**Transverse speed of sound, formation energy and elastic constant C12 in a set of crystals of three elements**

Here we look at 9 crystals of three elements. Their transverse speed of sound, formation energy and elastic constant C12 were calculated with PET-OMat-S in UPET and are given in the table.

| crystal | transverse speed of sound (km/s) | formation energy (eV/atom) | C12 (GPa) |
|---|---|---|---|
| Al2NiAu (P3m1) | 1.957 | -0.167 | 101.3 |
| CoNi2Ru (R-3m) | 3.255 | 0.133 | 159.0 |
| GaAg6Sn (P-6m2) | 1.046 | -0.010 | 72.4 |
| PdPtGe (I-4m2) | 1.787 | -0.435 | 148.8 |
| CoPd2Si6 (P-3m1) | 2.682 | -0.299 | 105.8 |
| TiCo6W (P-6m2) | 3.296 | -0.195 | 151.8 |
| ZrNi6Si4 (P-6m2) | 3.377 | -0.674 | 139.2 |
| Zn2CdNi (P4/mmm) | 1.673 | -0.077 | 70.3 |
| FeCo2Ni (R-3m) | 2.514 | 0.033 | 114.3 |

ZrNi6Si4 has the highest transverse speed of sound here, 3.377 km/s, while GaAg6Sn has the lowest transverse speed of sound, 1.046 km/s. On the whole, the transverse speed of sound goes up with the elastic constant C12: where the elastic constant C12 is higher, the transverse speed of sound tends to be higher too.

Not every pair fits. PdPtGe has an elastic constant C12 of 148.8 GPa and CoPd2Si6 one of 105.8 GPa, so the elastic constant C12 of PdPtGe is higher, but the transverse speed of sound of PdPtGe is lower: 1.787 km/s, compared with 2.682 km/s for CoPd2Si6. If we split the table, the 4 crystals that contain cobalt come to a mean transverse speed of sound of 2.937 km/s, compared with 1.968 km/s for the others.